# Crystals with the wurtzite structure: longitudinal speed of sound and lattice parameter c

The table lists the longitudinal speed of sound and lattice parameter c of 9 crystals with the wurtzite structure, calculated with WC in SIESTA 5.4.2.

```
crystal  longitudinal speed of sound (km/s)  c (Å)
SiC                                   12.11  5.072
ZnO                                    6.00  5.217
CdS                                    4.33  6.682
InP                                    4.79  6.857
GeSn                                   4.10  7.122
GaSb                                   4.05  7.138
AlSb                                   4.72  7.185
MgTe                                   3.71  7.409
InSb                                   3.52  7.603
```

SiC has the highest longitudinal speed of sound in the table, at 12.11 km/s, and InSb the lowest, at 3.52 km/s. The lattice parameter c and the longitudinal speed of sound mostly move in opposite directions across the table. Compare AlSb and GeSn. The lattice parameter c of AlSb is larger, 7.185 Å against 7.122 Å, yet its longitudinal speed of sound of 4.72 km/s is higher than the 4.10 km/s of GeSn. Replacing one element by the next in its group lowers the longitudinal speed of sound each time: AlSb 4.72 km/s, GaSb 4.05 km/s, InSb 3.52 km/s.